# Computed elastic constant C33 and shear modulus of selected crystals of space group P6_3/mmc

This table reports calculated elastic constant C33 and shear modulus for 13 crystals of space group P6_3/mmc. The calculations used PBEsol in the unnamed code.

```
crystal	C33 (GPa)	shear modulus (GPa)
CaLi2	30	8.41
LaCuO2	207	26.67
MgCuP	100	31.00
SrRhAs	88	31.16
Pt2Sn3	208	32.83
InCuO2	338	37.01
Si	211	60.50
Zr2TlC	227	82.66
Nb2SnC	280	91.74
ZnWN2	486	117.88
TiNb2AlC2	337	134.35
Ti3SiC2	370	150.64
MoB2	708	232.57
```

The shear modulus ranges from 8.41 GPa for CaLi2 to 232.57 GPa for MoB2. In most cases, the shear modulus is higher where the elastic constant C33 is higher. LaCuO2 and SrRhAs depart from this tendency. LaCuO2 has the higher elastic constant C33 (207 GPa against 88 GPa), yet its shear modulus (26.67 GPa) is lower than that of SrRhAs (31.16 GPa). Although the elastic constant C33 of InCuO2 (338 GPa) is close to that of TiNb2AlC2 (337 GPa), the shear modulus is 37.01 GPa for InCuO2 and 134.35 GPa for TiNb2AlC2. The mean shear modulus is 31.56 GPa among the 3 crystals that contain copper and 94.27 GPa among the remainder.